Crystals of space group Pm-3m that contain oxygen: elastic constant C44 and elastic constant C12

This entry lists 11 crystals of space group Pm-3m that contain oxygen together with their elastic constant C44 and elastic constant C12, which I obtained from PBEsol calculations in the unnamed plane-wave code. Unlike the other columns, the mean atomic mass needs no calculation, since the formula fixes it.

\begin{tabular}{lrrr}
\hline
crystal & mean atomic mass (u) & C44 (GPa) & C12 (GPa) \\
\hline
Mg3SnO & 42 & 52.96 & 45 \\
Ti4O & 41 & 96.73 & 112 \\
Y3MgO & 61 & 54.62 & 44 \\
Sr3SnO & 80 & 41.38 & 25 \\
Y3ScO & 66 & 51.98 & 63 \\
Ca3NbO4 & 35 & 75.62 & 72 \\
Yb3SnO & 131 & 52.66 & 36 \\
Ca3ZnO & 40 & 42.07 & 34 \\
Ca3TaO4 & 46 & 71.93 & 70 \\
La3SnO & 110 & 35.91 & 47 \\
Sc3ZnO & 43 & 79.25 & 53 \\
\hline
\end{tabular}

Where the elastic constant C12 is higher, the elastic constant C44 tends to be higher too, with some exceptions. Y3ScO does not fit this: its elastic constant C12 is higher than that of Y3MgO (63 GPa against 44 GPa), yet its elastic constant C44 is lower (51.98 GPa against 54.62 GPa). I get a mean elastic constant C12 of 38 GPa for the 4 crystals that contain tin and 64 GPa for the remaining ones.